Selected crystals of two elements: calculated Fermi velocity, Debye temperature and bulk modulus

For each of 13 crystals of two elements, the table gives the Fermi velocity, Debye temperature and bulk modulus as calculated with r2SCAN in VASP 6.6.1.

| crystal | structure | mean Fermi velocity (×10⁵ m/s) | elastic Debye temperature (K) | bulk modulus (GPa) |
|---|---|---|---|---|
| MoB2 | P6/mmm | 6.7 | 767 | 313.34 |
| NbCo3 | Cu3Au type | 3.0 | 568 | 257.44 |
| Pt3Ge | Cu3Au type | 3.3 | 232 | 229.76 |
| PtS | rock salt | 11.1 | 245 | 167.58 |
| PdSi | Pmmn | 7.7 | 379 | 165.01 |
| CeO | rock salt | 2.1 | 422 | 158.59 |
| V2In | I4/mmm | 3.8 | 458 | 144.67 |
| NiAg3 | Cu3Au type | 5.0 | 238 | 123.74 |
| PdS | wurtzite | 4.4 | 136 | 88.80 |
| TiAs | zinc blende | 3.1 | 150 | 80.24 |
| CrTe | rock salt | 7.6 | 268 | 64.99 |
| YSn3 | Cu3Au type | 7.7 | 187 | 63.87 |
| GeSn | P-3m1 | 4.4 | 237 | 50.92 |

No crystal in the table exceeds PtS in Fermi velocity (11.1 ×10⁵ m/s), and none falls below CeO (2.1 ×10⁵ m/s). No trend linking Fermi velocity to bulk modulus is evident in the data.